### Volume per atom and density for a set of crystals of space group P6_3/mmc

Below are the volume per atom and density of 8 crystals of space group P6_3/mmc. They come from SevenNet-l3i5 calculations in SevenNet. The mean atomic mass comes from the chemical formula, not from the calculations.

| crystal | mean atomic mass (u) | volume per atom (Å³) | density (g/cm³) |
|---|---|---|---|
| Mg3Zn | 34.6 | 20.3 | 2.830 |
| Mg3Ag | 45.2 | 20.4 | 3.680 |
| ScMnO3 | 29.6 | 11.6 | 4.241 |
| BaTaS3 | 82.9 | 24.1 | 5.715 |
| Nb4AlN3 | 55.1 | 12.8 | 7.172 |
| Al3Ir | 68.3 | 15.6 | 7.268 |
| TlCuO2 | 75.0 | 15.9 | 7.817 |
| Cd5Cu2 | 98.4 | 19.0 | 8.604 |

Crystals with a higher density tend to have a higher mean atomic mass. An exception is Al3Ir. Its density of 7.268 g/cm³ is higher than the 5.715 g/cm³ of BaTaS3. Its mean atomic mass of 68.3 u is lower than the 82.9 u of BaTaS3. The volume per atom of BaTaS3 is 24.1 Å³, compared with 15.6 Å³ for Al3Ir. This outweighs the heavier atoms of BaTaS3, so BaTaS3 is the less dense of the two. The highest density in the table belongs to Cd5Cu2 (8.604 g/cm³). The lowest density belongs to Mg3Zn (2.830 g/cm³).